### The volume per atom and density of crystals that contain silicon

For this part of the work we calculated the volume per atom and density of 10 crystals that contain silicon, using HSE06 as implemented in the unnamed code, and the results are collected in the table below. The column for mean atomic mass is derived from the formulas alone and required no calculation.

```
crystal,structure,mean atomic mass (u),volume per atom (Å³),density (g/cm³)
CoPtSi2,Pmc2_1,77.5,13.0,9.90
Ta2NbSiC4,P3m1,66.4,13.0,8.46
TaVSi2AsP,P4mm,65.7,14.5,7.53
TiTaSi4,F222,56.9,14.1,6.68
VMoSi2C4,P3m1,31.4,11.0,4.75
ZrSiO4,I4_1/amd,30.6,10.9,4.66
Si3Ge4Sn,P-43m,61.7,23.0,4.45
SiC,P6_3mc,20.0,10.3,3.24
SiC,wurtzite,20.0,10.3,3.24
SiO2,C222_1,20.0,15.5,2.15
```

There is a general tendency for the mean atomic mass to be higher where the density is higher, even if not every crystal follows it. This tendency does not hold everywhere. VMoSi2C4 has a higher density than Si3Ge4Sn (4.75 g/cm³ against 4.45 g/cm³), yet its mean atomic mass of 31.4 u is lower than the 61.7 u of Si3Ge4Sn. In spite of its heavier atoms, Si3Ge4Sn is less dense than VMoSi2C4, and this is explained by the larger volume per atom of Si3Ge4Sn: 23.0 Å³, while that of VMoSi2C4 is 11.0 Å³. Because density equals mean atomic mass over volume per atom, this is sufficient to reverse the order set by the masses. The mean density of the 3 crystals that contain tantalum is 7.56 g/cm³. The crystals that remain have a mean density of 4.63 g/cm³. These results leave open whether every one of the crystals can be produced, since some of them exist only as calculated structures.